### Films with (100) faces that contain oxygen, net spin moment per atom, electron affinity and ionisation energy from calculation

The table lists the net spin moment per atom, electron affinity and ionisation energy of 14 films with (100) faces that contain oxygen, calculated with PBEsol in the unnamed plane-wave code.

```
crystal	crystal structure	film	net moment per atom (μB)	electron affinity (eV)	ionisation energy (eV)
LuCrO3(100)	Pnma	11.0 Å	0.60	3.59	4.0
HfVO4(100)	P2_1	4.8 Å	0.17	4.89	5.1
Li2VAlO4(100)	Pmmn	6.0 Å	0.25	2.41	2.6
GdGa2InO6(100)	–	13 Å, Gd at the surface	0.70	4.25	5.9
Li10V3Al5Co2O20(100)	–	10 Å, Co at the surface	0.25	3.52	3.6
TaCrO4(100)	Pmn2_1	6.1 Å	0.50	4.78	5.2
Sr2Fe2Se2OF2(100)	I4/mmm	4.0 Å	0.88	4.21	4.3
NbVO4(100)	Imm2	3.9 Å	0.33	3.96	4.0
V2CuO6(100)	P-1	10.4 Å	0.11	6.26	6.7
Sr2HfRuO6(100)	I4/m	5.6 Å	0.20	3.94	4.0
Sr2FeClO3(100)	P4/nmm	3.9 Å	0.71	3.88	4.5
BaY2NiO5(100)	Immm	3.7 Å	0.22	2.56	3.6
K4IrO4(100)	I4/m	11.7 Å	0.33	1.40	1.6
TiCrO4(100)	Pmn2_1	8.7 Å	0.33	5.30	5.3
```

No clear relation between net spin moment per atom and ionisation energy is apparent in this set. Among the listed crystals, net spin moment per atom is largest for Sr2Fe2Se2OF2(100) (0.88 μB) and smallest for V2CuO6(100) (0.11 μB).